Listed are 14 crystals that contain carbon. For each, minimum optical phonon frequency and minimum direct gap were calculated with HSE06+D3, using VASP.

\begin{tabular}{lrr}
\hline
crystal & min. optical phonon at Γ (cm⁻¹) & minimum direct gap (eV) \\
\hline
AuCN (P6mm) & 232.82 & 2.92 \\
CuCN (P6mm) & 198.99 & 3.45 \\
CuCN (R3m) & 193.49 & 4.41 \\
AgCN (P6mm) & 159.88 & 4.23 \\
AgCN (R3m) & 146.07 & 5.22 \\
CO2 (P4\_2/mnm) & 88.38 & 8.74 \\
CO2 (Pa-3) & 58.56 & 8.57 \\
H4CN2O (P-42\_1m) & 49.76 & 6.69 \\
Au2C2SN2O (Pm) & 40.48 & 3.32 \\
H3CF (P2\_1/c) & 26.09 & 9.05 \\
CO2 (R-3c) & 23.34 & 8.46 \\
Te2C (Pa-3) & 12.43 & 2.21 \\
Te2C (Pnma) & 10.14 & 1.84 \\
H4CSN2 (Pnma) & -41.61 & 4.67 \\
\hline
\end{tabular}

Minimum direct gap and minimum optical phonon frequency show no clear relation in this table.

Negative values in the phonon frequency table denote imaginary frequencies. A structure with an imaginary frequency is not stable in the given form. Whether each crystal can be synthesised is not determined by calculations of this kind, and some of them are hypothetical.